Mean nearest-neighbour distance and density of crystals of space group Pmma

Collected here are 9 crystals of space group Pmma together with their mean nearest-neighbour distance and density, as calculated in UPET 0.3.1 with PET-OMat-S. The mean atomic mass in the table is not a result of the calculations but follows directly from the formula.

| crystal | mean atomic mass (u) | mean nearest-neighbour distance (Å) | density (g/cm³) |
|---|---|---|---|
| In4Bi3Sb | 151.00 | 3.09 | 8.1 |
| InAu3O2 | 122.95 | 2.11 | 10.3 |
| NaLiBi2Te4 | 119.79 | 3.11 | 6.2 |
| MgPb | 115.75 | 3.25 | 7.3 |
| Ni2PtRu3 | 102.61 | 2.60 | 12.9 |
| SnC | 65.36 | 2.06 | 5.8 |
| TaWO5 | 63.54 | 1.96 | 8.2 |
| GeC | 42.32 | 1.93 | 5.6 |
| SiC | 20.05 | 1.85 | 3.1 |

Of the crystals in the table, MgPb has the largest mean nearest-neighbour distance, at 3.25 Å, while SiC has the smallest, at 1.85 Å. Crystals with a higher mean atomic mass tend to have a larger mean nearest-neighbour distance as well. Not every pair fits, however. Compared with MgPb, In4Bi3Sb has the higher mean atomic mass, 151.00 u against 115.75 u, and still its mean nearest-neighbour distance of 3.09 Å is smaller than the 3.25 Å of MgPb. The mean nearest-neighbour distance rises step by step along SiC 1.85 Å, GeC 1.93 Å, SnC 2.06 Å, where one element is replaced by the next one down its group.